Let us work through a set of 16 crystals that contain germanium. Their effective hole mass and minimum direct gap were calculated with Quantum ESPRESSO at the rev-vdW-DF2 level and are listed below. One column is different: the mean atomic mass is simply taken from the formula of each crystal.

```json
[
  {"crystal": "TlGeF3", "structure": "P2_1/m", "mean atomic mass (u)": 66.80, "hole mass (mₑ)": 1.280, "minimum direct gap (eV)": 3.550},
  {"crystal": "MgGeO2", "structure": "Cmc2_1", "mean atomic mass (u)": 32.23, "hole mass (mₑ)": 1.006, "minimum direct gap (eV)": 2.415},
  {"crystal": "Ge2Bi2Te5", "structure": "P-3m1", "mean atomic mass (u)": 133.47, "hole mass (mₑ)": 0.090, "minimum direct gap (eV)": 0.564},
  {"crystal": "Ge2OF2", "structure": "C2/m", "mean atomic mass (u)": 39.85, "hole mass (mₑ)": 0.898, "minimum direct gap (eV)": 3.442},
  {"crystal": "Ge2Bi2Se5", "structure": "P-3m1", "mean atomic mass (u)": 106.45, "hole mass (mₑ)": 0.152, "minimum direct gap (eV)": 0.322},
  {"crystal": "Ge2Sb2Te4S", "structure": "R3m", "mean atomic mass (u)": 103.47, "hole mass (mₑ)": 0.683, "minimum direct gap (eV)": 0.580},
  {"crystal": "Ge7SnSe8", "structure": "Cm", "mean atomic mass (u)": 78.68, "hole mass (mₑ)": 0.366, "minimum direct gap (eV)": 0.874},
  {"crystal": "Ge2O3", "structure": "Cmcm", "mean atomic mass (u)": 38.65, "hole mass (mₑ)": 1.709, "minimum direct gap (eV)": 2.448},
  {"crystal": "ZnGeO2", "structure": "P4/nmm", "mean atomic mass (u)": 42.50, "hole mass (mₑ)": 0.916, "minimum direct gap (eV)": 2.111},
  {"crystal": "GeSnO2", "structure": "Pmc2_1", "mean atomic mass (u)": 55.83, "hole mass (mₑ)": 0.612, "minimum direct gap (eV)": 1.749},
  {"crystal": "GeS", "structure": "Cmcm", "mean atomic mass (u)": 52.34, "hole mass (mₑ)": 0.136, "minimum direct gap (eV)": 0.951},
  {"crystal": "Y2Ge2Te5", "structure": "P-3m1", "mean atomic mass (u)": 106.79, "hole mass (mₑ)": 0.624, "minimum direct gap (eV)": 0.937},
  {"crystal": "Ge2NF", "structure": "Pmn2_1", "mean atomic mass (u)": 44.57, "hole mass (mₑ)": 0.743, "minimum direct gap (eV)": 0.894},
  {"crystal": "GeSnS2", "structure": "Pma2", "mean atomic mass (u)": 63.86, "hole mass (mₑ)": 0.235, "minimum direct gap (eV)": 0.721},
  {"crystal": "Ge5Sn3Se5S3", "structure": "Pm", "mean atomic mass (u)": 75.64, "hole mass (mₑ)": 0.371, "minimum direct gap (eV)": 0.752},
  {"crystal": "ZrGeO3", "structure": "I4/m", "mean atomic mass (u)": 42.37, "hole mass (mₑ)": 1.666, "minimum direct gap (eV)": 1.986}
]
```

If we sort by effective hole mass, Ge2O3 comes out on top with 1.709 mₑ and Ge2Bi2Te5 ends up last with 0.090 mₑ. Now compare effective hole mass with minimum direct gap. On the whole, the crystals with a larger effective hole mass are also the ones whose minimum direct gap is larger.

Compare Ge2Sb2Te4S and GeS. Ge2Sb2Te4S has the larger effective hole mass, 0.683 mₑ against 0.136 mₑ. But its minimum direct gap, 0.580 eV, is smaller than the 0.951 eV of GeS. Likewise, compare ZrGeO3 with Ge2OF2. Although ZrGeO3 has the larger effective hole mass of the two (1.666 mₑ against 0.898 mₑ), its minimum direct gap is smaller (1.986 eV against 3.442 eV). If we pick out the 6 crystals that contain oxygen, their mean effective hole mass is 1.135 mₑ, compared with 0.468 mₑ for the remaining ones.